Computed width of the top valence band and density for crystals of two elements

Below are PBEsol values of width of the top valence band and density for 11 crystals of two elements, all calculated with the unnamed code.

| crystal | structure | top valence band width (eV) | density (g/cm³) |
|---|---|---|---|
| SnS | GeS type | 2.2 | 5.65 |
| HfO2 | fluorite | 1.9 | 10.90 |
| Li2S | antifluorite | 1.9 | 1.69 |
| SiC | P6_3mc | 2.5 | 3.22 |
| Ga2O3 | R-3m | 0.6 | 5.28 |
| ZnF2 | rutile | 1.2 | 4.93 |
| NaCl | rock salt | 0.8 | 2.21 |
| Ga2O3 | C2/m | 0.7 | 5.90 |
| CaO | rock salt | 1.3 | 3.44 |
| AgI | zinc blende | 1.9 | 5.81 |
| HfO2 | Pca2_1 | 0.8 | 10.57 |

Knowing the width of the top valence band of a crystal here says little about its density. Of all entries, HfO2 (fluorite) has the highest density, at 10.90 g/cm³, and Li2S the lowest density, at 1.69 g/cm³.